**Films that contain titanium: work function and density of states near the Fermi level**

This table gives calculated work function and density of states near the Fermi level of 7 films that contain titanium. The calculations were done with RPBE in SIESTA 5.4.2. Before these calculations, the structures were relaxed with PBEsol.

```
crystal,crystal structure,film,work function (eV),DOS within 0.2 eV of the Fermi level (states/eV per atom)
TiAg(100),P4/nmm,8.6 Å,3.102,0.830
TiNbGe2(010),Cmmm,7.0 Å,3.535,0.745
HfTiSi2(100),Pmn2_1,7.4 Å,3.398,0.573
TiH2(110),fluorite,9.3 Å,2.513,0.552
Ti2CO(11-20),R-3m,4.5 Å,2.834,0.456
HfTiNbN3(110),I4mm,6.6 Å,2.209,0.422
HfTi2CN2(110),I4/mmm,8.8 Å,2.639,0.298
```

- Crystals with larger work functions mostly have higher densities of states near the Fermi level as well.
- Compare TiNbGe2(010) and TiAg(100). With 3.535 eV, the work function of TiNbGe2(010) is larger than the 3.102 eV of TiAg(100), yet its density of states near the Fermi level, 0.745 states/eV per atom, is lower than 0.830 states/eV per atom.
- No crystal in the table exceeds the work function of TiNbGe2(010), 3.535 eV, and none falls below that of HfTiNbN3(110), 2.209 eV.